Here 11 films with (100) faces are set side by side by their surface energy and work function. Every value was computed with PBE using VASP 6.6.1.

```
crystal          crystal structure    film  surface energy (J/m²)  work function (eV)
MgHg2(100)                  I4/mmm   9.8 Å                  0.455               3.950
AlGa4As5(100)                  I-4   4.5 Å                  0.838               4.813
PdP2(100)                     C2/c   8.8 Å                  0.930               5.109
TiAl4Cu(100)                P4/nmm   8.0 Å                  0.576               3.678
InB2Sb3(100)                  Imm2   5.9 Å                  0.550               4.766
NiPtGe2(100)                Pmn2_1   3.7 Å                  0.863               4.892
ZrTaIr2Si2(100)             Pmn2_1   3.9 Å                  2.298               4.114
PtIr(100)                     C2/m   9.0 Å                  1.812               5.554
LuZrSb(100)                 I4/mmm   8.5 Å                  1.284               3.737
InAu2Sb(100)                P2_1/m  11.2 Å                  0.350               4.504
Zr2HfN3(100)                  C2/m  13.7 Å                  1.384               2.328
```

Knowing the work function of a crystal here says little about its surface energy, as the two do not follow each other in any clear way.